Below are the work function and net spin moment per atom of 10 films that contain oxygen. All values come from r2SCAN calculations run in the unnamed code. Before these calculations, all structures were relaxed with PBEsol.

```json
[
  {"crystal": "VWO4(100)", "crystal structure": "Cmmm", "film": "13.2 Å", "work function (eV)": 4.7, "net moment per atom (μB)": 0.292},
  {"crystal": "NbVO4(110)", "crystal structure": "I4_1md", "film": "7.0 Å", "work function (eV)": 5.5, "net moment per atom (μB)": 0.222},
  {"crystal": "VO2(100)", "crystal structure": "P4_2/mnm", "film": "6.8 Å", "work function (eV)": 6.0, "net moment per atom (μB)": 0.333},
  {"crystal": "Ce2Eu3O5(110)", "crystal structure": "–", "film": "9 Å, Ce at the surface", "work function (eV)": 2.5, "net moment per atom (μB)": 2.464},
  {"crystal": "Na2LiNi3O6(001)", "crystal structure": "P-1", "film": "18.6 Å", "work function (eV)": 3.6, "net moment per atom (μB)": 0.250},
  {"crystal": "NiCuO4(110)", "crystal structure": "Imma", "film": "4.0 Å", "work function (eV)": 6.8, "net moment per atom (μB)": 0.167},
  {"crystal": "Ti9N2O7(10-11)", "crystal structure": "–", "film": "7 Å, N at the surface", "work function (eV)": 3.7, "net moment per atom (μB)": 0.068},
  {"crystal": "Sr2VO4(001)", "crystal structure": "I4/mmm", "film": "12.6 Å", "work function (eV)": 2.0, "net moment per atom (μB)": 0.141},
  {"crystal": "V5S2O8(100)", "crystal structure": "–", "film": "11 Å, S at the surface", "work function (eV)": 6.1, "net moment per atom (μB)": 0.339},
  {"crystal": "HfVO4(001)", "crystal structure": "P2_1", "film": "14.9 Å", "work function (eV)": 2.9, "net moment per atom (μB)": 0.167}
]
```

The largest net spin moment per atom in the table belongs to Ce2Eu3O5(110) (2.464 μB), and the smallest to Ti9N2O7(10-11) (0.068 μB). Comparing the net spin moment per atom with the work function across the table shows no clear pattern.